Below, 13 point defects in crystals that contain arsenic with their distance to the site's neighbours and change in volume per atom, each value calculated at the PBE level in VASP.

```
crystal,crystal structure,defect,mean distance to neighbours (Å),change in volume (%)
Cu3AsSe4,I-42m,"Ge-doped, cell of 32 atoms",2.45,-0.526
GaIn5As4P2,Cm,"Al-doped, cell of 24 atoms",2.47,-2.038
In2AsP,R3m,"Ge-doped, cell of 28 atoms",2.49,-0.778
Ga2AsP,R3m,14.3% S,2.51,1.417
GaInAsN,P3m1,25% S,2.54,-0.024
AlIn3As2P2,R3m,12.5% Ge,2.54,0.178
Al2AsP,P3m1,"Hg-doped, cell of 36 atoms",2.60,1.058
In4SbAs3,Amm2,8.33% Si,2.63,-0.397
GaIn3As4,P-43m,"Sn-doped, cell of 32 atoms",2.71,2.171
In4SbAsP2,R3m,25% Sn,2.72,2.676
Mg2CuAgAs2,P-4m2,"Ge-doped, cell of 24 atoms",2.76,-0.006
Al5Sb2As3,C2,"Te-doped, cell of 30 atoms",2.76,0.268
Al2SbAs,P-4m2,"Pb-doped, cell of 32 atoms",2.88,2.471
```

Change in volume per atom ranges from -2.038 % for Al-doped GaIn5As4P2 to 2.676 % for In4SbAsP2 with 25% Sn. Change in volume per atom tends to follow distance to the site's neighbours: the entries with a larger distance to the site's neighbours mostly show a larger change in volume per atom. In4SbAs3 with 8.33% Si and Ga2AsP with 14.3% S do not fit the tendency. The distance to the site's neighbours of In4SbAs3 with 8.33% Si is larger (2.63 Å against 2.51 Å), while its change in volume per atom is smaller (-0.397 % against 1.417 %).